Using the unnamed code with PBEsol, c-axis Drude plasma energy, c-axis phonon-limited resistivity at 300 K, elastic constant C11 and c-axis product of resistivity and mean free path were calculated for 10 crystals of space group P6/mmm. The table gives the results.

| crystal | c-axis Drude plasma energy (eV) | c-axis phonon-limited resistivity at 300 K (μΩ cm) | C11 (GPa) | c-axis product of resistivity and mean free path (×10⁻¹⁶ Ω m²) |
|---|---|---|---|---|
| NaAu2 | 8.7 | 2.3 | 134.3 | 9.1 |
| CoSn | 7.0 | 3.8 | 254.1 | 5.6 |
| InNi3Sn2 | 6.4 | 3.9 | 201.5 | 9.7 |
| TiCu2 | 6.1 | 16.1 | 280.6 | 6.2 |
| YB2 | 4.8 | 14.9 | 381.6 | 14.3 |
| Ni3AuSn2 | 6.2 | 6.1 | 206.9 | 9.4 |
| SrGa2Pt3 | 8.7 | 4.2 | 229.4 | 7.2 |
| TaCu2 | 7.5 | 4.7 | 348.8 | 7.3 |
| Ni3CuSn2 | 6.5 | 3.8 | 189.5 | 8.4 |
| LuB2 | 5.7 | 10.4 | 453.1 | 11.4 |

Crystals with a higher c-axis phonon-limited resistivity at 300 K mostly have a higher elastic constant C11 as well, though not in every case. Compare TiCu2 with LuB2. The c-axis phonon-limited resistivity at 300 K of TiCu2 is 16.1 μΩ cm, that of LuB2 10.4 μΩ cm, and yet the elastic constant C11 of TiCu2 (280.6 GPa) is lower than that of LuB2 (453.1 GPa). Averaged over the 3 crystals that contain nickel, the elastic constant C11 is 199.3 GPa, against 297.4 GPa for the rest.